Change in volume per atom and distance to the site's neighbours across a set of point defects in crystals that contain scandium

Here we look at 12 point defects in crystals that contain scandium. For each one, the table gives the change in volume per atom and distance to the site's neighbours, calculated with PBEsol using VASP.

```
crystal,crystal structure,defect,change in volume (%),mean distance to neighbours (Å)
Sc5Al3N8,P-6m2,12.5% C,1.8,2.131
ScAlIn2N4,Pm,12.5% O,1.0,2.137
YSc5N6,P-3m1,"Al-doped, cell of 36 atoms",-1.2,2.182
Sc2Ga5InN8,P-42m,"Pb-doped, cell of 32 atoms",2.1,2.221
Sc5In2N7,Immm,"Sn-doped, cell of 28 atoms",-0.4,2.231
Sc2Ga2InN5,R3m,"Cd-doped, cell of 40 atoms",1.8,2.298
YSc2GaN4,Pmmm,"O-doped, cell of 32 atoms",-0.3,2.317
Y2Sc3N5,C2/m,"O-doped, cell of 30 atoms",-0.5,2.358
YScN2,P4/mmm,"S-doped, cell of 32 atoms",2.7,2.515
ScRu,CsCl type,"Nb-doped, cell of 32 atoms",-0.2,2.678
Sc5Si3,P6_3/mcm,5% Ti,-1.3,2.743
YSc2In2N5,R3m,20% Si,11.9,2.839
```

In this table, the change in volume per atom and the distance to the site's neighbours do not seem to be related in any clear way. The crystal with the largest distance to the site's neighbours is YSc2In2N5 with 20% Si (2.839 Å), and the one with the smallest distance to the site's neighbours is Sc5Al3N8 with 12.5% C (2.131 Å).